Calculated shear modulus, density of states near the Fermi level, Debye temperature and Poisson's ratio of crystals that contain niobium

The table lists the shear modulus, density of states near the Fermi level, Debye temperature and Poisson's ratio of 10 crystals that contain niobium. All values were calculated with PBEsol in the unnamed code.

\begin{tabular}{lrrrr}
\hline
crystal & shear modulus (GPa) & DOS within 0.2 eV of the Fermi level (states/eV per atom) & elastic Debye temperature (K) & Poisson's ratio \\
\hline
Ta2Nb2VN5 (P-6m2) & 240 & 0.110 & 713 & 0.22 \\
HfNbWC3 (P3m1) & 207 & 0.345 & 608 & 0.23 \\
ZrTi2NbN4 (P4mm) & 169 & 0.406 & 760 & 0.26 \\
Ti3Nb3Si4 (Amm2) & 115 & 0.398 & 590 & 0.24 \\
Nb2CuSi2 (Immm) & 110 & 0.449 & 537 & 0.27 \\
Nb3W2 (Fmmm) & 79 & 0.782 & 325 & 0.35 \\
NbSiC2 (R3m) & 78 & 0.461 & 577 & 0.33 \\
Nb5Cr4W (P4/mmm) & 66 & 0.870 & 358 & 0.37 \\
NbAlNiRu (P4mm) & 66 & 0.858 & 390 & 0.35 \\
TaNb2W (Heusler) & 59 & 1.017 & 274 & 0.38 \\
\hline
\end{tabular}

- At one end of the shear modulus column stands Ta2Nb2VN5 with 240 GPa. At the other end stands TaNb2W with 59 GPa.
- Where the shear modulus is higher, the density of states near the Fermi level is mostly lower.
- Not every crystal fits. ZrTi2NbN4 has the higher shear modulus (169 GPa, against 115 GPa for Ti3Nb3Si4) but the higher density of states near the Fermi level (0.406 states/eV per atom, against 0.398 states/eV per atom).